The following table gives calculated values for 8 films with (110) faces. The work function and density of states near the Fermi level were computed with PBE, and all runs were performed with VASP. Prior to these calculations, the crystal structures had been relaxed with PBEsol.

```
crystal        crystal structure                    film  work function (eV)  DOS within 0.2 eV of the Fermi level (states/eV per atom)
Ti2CuAg(110)                P4mm                   8.9 Å                 4.3                                                      0.883
TiAlCoCu(110)               P4mm                   4.0 Å                 4.3                                                      0.861
TiAlRu2(110)             Heusler                   6.4 Å                 4.6                                                      0.658
Al2CoAg(110)                P4mm                   9.0 Å                 4.5                                                      0.620
Al2CoCu(110)              P4/mmm                   6.0 Å                 4.7                                                      0.596
AlCoIrGe(110)                  –  8 Å, Ge at the surface                 4.8                                                      0.523
AlNiCu2(110)               F-43m                  10.1 Å                 4.8                                                      0.470
LaB6(110)                  Pm-3m                   5.8 Å                 4.9                                                      0.464
```

On the whole, work function and density of states near the Fermi level move in opposite directions across the table, although individual crystals depart from this. One departure from the trend concerns TiAlRu2(110) and Al2CoAg(110). With a work function of 4.6 eV, TiAlRu2(110) lies above Al2CoAg(110) at 4.5 eV, but its density of states near the Fermi level, 0.658 states/eV per atom, is higher than that of Al2CoAg(110), 0.620 states/eV per atom. Taking separately the 3 crystals that contain titanium, one obtains a mean density of states near the Fermi level of 0.801 states/eV per atom. The other crystals give a mean of 0.535 states/eV per atom. The values of density of states near the Fermi level are bounded by those of Ti2CuAg(110) and LaB6(110), at 0.883 states/eV per atom and 0.464 states/eV per atom respectively.